This table collects calculated electron affinity, band gap and mean nearest-neighbour distance for 10 films that contain indium, obtained with PBEsol as implemented in GPAW.

```
crystal          crystal structure                     film  electron affinity (eV)  band gap (eV)  mean nearest-neighbour distance (Å)
RbInTe2(101)                     –   8 Å, Rb at the surface                    3.27            1.4                                 2.95
InSb(10-10)                      –  12 Å, Sb at the surface                    4.00            0.6                                 2.79
In3Sb2As(010)                 Imm2                    6.8 Å                    4.55            0.2                                 2.71
Ca3In2As4(001)                Pnnm                    4.3 Å                    3.50            0.9                                 2.69
GaInAs2(010)                    Cm                    6.2 Å                    4.70            0.3                                 2.51
Ga2InAs3(11-20)               P3m1                    8.2 Å                    3.98            1.0                                 2.48
Al2InAs3(11-20)               P3m1                    4.1 Å                    3.74            1.7                                 2.44
Al5InP6(010)                    Cm                   17.6 Å                    4.58            1.1                                 2.37
InCuSeS(010)                    Cc                   11.9 Å                    4.52            0.5                                 2.34
AlIn2Cu3O6(100)                  –   14 Å, O at the surface                    5.55            0.2                                 1.88
```

Across the table, band gap and electron affinity tend to move in opposite directions: where the band gap is larger, the electron affinity is mostly smaller. Compared with InSb(10-10), Al5InP6(010) has the larger band gap (1.1 eV against 0.6 eV), but its electron affinity, 4.58 eV, is larger than the 4.00 eV of InSb(10-10).